Calculated minimum optical phonon frequency, bulk modulus and shear modulus of crystals of three elements

We ran EAM calculations in LAMMPS 22 Jul 2025 for 12 crystals of three elements. The table shows the resulting minimum optical phonon frequency, bulk modulus and shear modulus.

```
crystal	min. optical phonon at Γ (cm⁻¹)	bulk modulus (GPa)	shear modulus (GPa)
Fe3Co10Pt (P3m1)	26.0	172.29	52
FeCo2Pd (C2/m)	26.1	181.62	51
Co3Cu4Pt (P3m1)	38.1	155.37	51
Fe8Co7Ni (P4/mmm)	56.0	179.28	65
Fe4Co3Ni (Pmm2)	74.7	147.20	39
TiTa2W3 (P2/m)	76.3	220.19	98
FeNi3Pt4 (P4mm)	90.3	214.53	58
Fe2CoCu (Pmmm)	92.3	131.95	40
Fe6Co5Ni (Pmmm)	101.1	177.18	64
TiTaMo4 (Amm2)	109.0	217.86	97
Al2CoNi (Cmcm)	144.4	161.84	90
FeCo2Ni (P4mm)	148.1	160.64	58
```

In shear modulus, Fe4Co3Ni sits at the bottom with 39 GPa. TiTa2W3 sits at the top with 98 GPa. In most cases, the crystal with the higher shear modulus also has the higher bulk modulus. The trend fails for Al2CoNi and FeCo2Pd. Al2CoNi has the higher shear modulus of the two, 90 GPa against 51 GPa. Still, its bulk modulus is lower, at 161.84 GPa against 181.62 GPa. The mean shear modulus is 53 GPa for the 8 crystals that contain iron and 84 GPa for the rest.